### Computed values for crystals that contain aluminium: minimum direct gap and effective electron mass

The table lists the minimum direct gap and effective electron mass of 6 crystals that contain aluminium, calculated with PBEsol+D3 in GPAW. These calculations use structures that had already been relaxed with r2SCAN+D3(BJ). Note on the mass column: these values follow from the formulas and are not calculated results.

| crystal | structure | minimum direct gap (eV) | electron mass (mₑ) | mean atomic mass (u) |
|---|---|---|---|---|
| AlSnTe3 | P-31m | 0.7 | 0.08 | 106 |
| AlGeTe3 | P-31m | 1.1 | 0.10 | 96 |
| AlB5P3N3 | Amm2 | 0.5 | 0.19 | 18 |
| Al2TeSe | P-6m2 | 1.1 | 0.52 | 65 |
| Al4Se3S | P3m1 | 2.0 | 0.57 | 47 |
| AlSe | P-6m2 | 2.0 | 0.64 | 53 |

The effective electron mass mostly follows the minimum direct gap: crystals with a larger minimum direct gap generally show a larger effective electron mass. Compare AlSnTe3 with AlB5P3N3: the minimum direct gap is larger for AlSnTe3 (0.7 eV) than for AlB5P3N3 (0.5 eV), while the effective electron mass of AlSnTe3 (0.08 mₑ) is smaller than that of AlB5P3N3 (0.19 mₑ). This is an exception to the tendency. A mean minimum direct gap of 1.7 eV is found for the 3 crystals that contain selenium, against 0.8 eV for the remaining ones.